# Calculated mean nearest-neighbour distance, minimum direct gap and effective electron mass of crystals that contain oxygen

Below are mean nearest-neighbour distance, minimum direct gap and effective electron mass of 21 crystals that contain oxygen, all computed with PBEsol using VASP.

```
crystal             mean nearest-neighbour distance (Å)  minimum direct gap (eV)  electron mass (mₑ)
ZrGe2O6 (Immm)                                    1.965                      0.9               0.241
LiCu7O4 (C2/m)                                    1.824                      0.9               2.667
Tl2MoO6 (P-31m)                                   1.998                      1.2               0.392
Ba2ScNbO6 (Pmm2)                                  2.146                      1.2               0.806
HfTiSiGeO8 (Imm2)                                 1.858                      1.4               0.585
Ca2TiPbO6 (P4/mmm)                                2.111                      1.6               0.222
GeSnO4 (P2_1/m)                                   1.929                      1.7               0.228
AlGa3Cu4O8 (P-3m1)                                1.879                      1.8               0.551
ScZr2AgO6 (I-42m)                                 2.147                      2.0               0.420
Ba4Ti3O10 (Cmce)                                  2.137                      2.0               0.654
LuAl2BiO6 (Fm-3m)                                 2.003                      2.5               0.242
La2TiZnO6 (Fm-3m)                                 2.091                      2.6               0.592
La4SiO8 (C2/m)                                    2.120                      2.7               0.628
ZrSiO4 (P2_1/c)                                   1.825                      2.7               0.975
LuScO3 (R-3c)                                     2.008                      2.9               0.642
TlPO3 (P-42_1c)                                   1.774                      3.4               0.569
Sr3Hf2O7 (I4/mmm)                                 2.176                      3.8               0.489
Al2O3 (Cmc2_1)                                    1.730                      4.2               0.443
Mg3Zr2O7 (Cmc2_1)                                 2.018                      4.4               2.674
Y2HfSiO7 (Cm)                                     1.851                      4.7               0.475
Si2CO6 (C2)                                       1.488                      6.3               0.528
```

Of all entries, Mg3Zr2O7 has the largest effective electron mass, at 2.674 mₑ, and Ca2TiPbO6 the smallest, at 0.222 mₑ. In this set, the effective electron mass does not follow the minimum direct gap in any clear way.